Young's modulus and mean nearest-neighbour distance calculated for crystals with the zinc-blende structure

The following table contains calculated values of Young's modulus and mean nearest-neighbour distance for 8 crystals with the zinc-blende structure. The calculations were carried out in ABINIT with PBE.

<table>
<tr><th>crystal</th><th>Young's modulus (GPa)</th><th>mean nearest-neighbour distance (Å)</th></tr>
<tr><td>AlSb</td><td>73</td><td>2.6952</td></tr>
<tr><td>GaSb</td><td>70</td><td>2.6932</td></tr>
<tr><td>CuI</td><td>40</td><td>2.6341</td></tr>
<tr><td>GaAs</td><td>99</td><td>2.4885</td></tr>
<tr><td>ZnSe</td><td>71</td><td>2.4823</td></tr>
<tr><td>GaP</td><td>125</td><td>2.3862</td></tr>
<tr><td>ZrC</td><td>100</td><td>2.2046</td></tr>
<tr><td>GaN</td><td>256</td><td>1.9718</td></tr>
</table>

Of all crystals in the table, AlSb has the largest mean nearest-neighbour distance, 2.6952 Å, while GaN has the smallest mean nearest-neighbour distance, 1.9718 Å. When the crystals are compared in pairs, the one with the higher Young's modulus usually has the smaller mean nearest-neighbour distance. Not all crystals follow the trend, as AlSb and CuI show. The Young's modulus is higher for AlSb (73 GPa versus 40 GPa), but the mean nearest-neighbour distance of AlSb, 2.6952 Å, is larger than that of CuI, 2.6341 Å.